Crystals that contain sulfur: elastic constant C33 and Debye temperature

Below you will find 16 crystals that contain sulfur, together with their elastic constant C33 and Debye temperature. These numbers were calculated using MACE and MACE-MPA-0.

```
crystal           C33 (GPa)  elastic Debye temperature (K)
Hg5Se2S3 (R3m)           76                            150
Ge4TeS3 (R3m)            14                            157
Cd4HgSe2S3 (R3m)         73                            172
Mg2Hg2SeS3 (R3m)         82                            206
Mg5Te4S (R3m)            70                            209
ZnCdHgS3 (P3m1)          99                            212
Zn2CdHgS4 (P3m1)        111                            235
PdS (P4_2/mmc)          226                            243
Mg4Ta2S9 (P-3c1)        119                            244
AlGaAg2S4 (I-4)          66                            253
In2S3 (R-3c)            110                            257
Ge3Te2S (I4/mmm)        124                            262
Al2TeS (P4/mmm)         100                            302
MnCuS2 (R-3m)           274                            343
AlInS3 (R3c)            126                            347
Al2CS (I-42d)           161                            617
```

The highest elastic constant C33 in this table is that of MnCuS2, 274 GPa, while the lowest is that of Ge4TeS3, 14 GPa. Broadly speaking, where the Debye temperature is higher, the elastic constant C33 is higher as well. Compare Al2TeS with PdS. Although Al2TeS has the higher Debye temperature of the two (302 K and 243 K), its elastic constant C33 of 100 GPa is lower than the 226 GPa of PdS.